## Calculated gap between filled and empty levels and maximum atomic spin moment of point defects in crystals that contain magnesium

Listed below are 7 point defects in crystals that contain magnesium with their gap between filled and empty levels and maximum atomic spin moment, as computed with LDA in VASP. Structural relaxation preceded these calculations and was performed with HSE06.

```
crystal    crystal structure                      defect  gap between filled and empty levels (eV)  max. spin moment of an atom (μB)
MgGeN2                Pna2_1  Bi-doped, cell of 32 atoms                                     0.000                              0.17
MgTe                     R3m  Bi-doped, cell of 42 atoms                                     0.000                              0.26
Mg2AsN3               Cmc2_1  Se-doped, cell of 48 atoms                                     0.049                              0.21
La2MgHfO6             P2_1/c                     8.33% N                                     0.070                              0.48
Mg2PN3                Cmc2_1                    12.5% Sb                                     0.133                              0.24
MgSe                wurtzite  Bi-doped, cell of 48 atoms                                     0.210                              0.32
MgSiO3                  C2/c   B-doped, cell of 40 atoms                                     0.258                              0.54
```

Crystals with a larger gap between filled and empty levels generally have a larger maximum atomic spin moment as well. Although Se-doped Mg2AsN3 has a larger gap between filled and empty levels than Bi-doped MgTe (0.049 eV and 0.000 eV), its maximum atomic spin moment of 0.21 μB is smaller than the 0.26 μB of Bi-doped MgTe.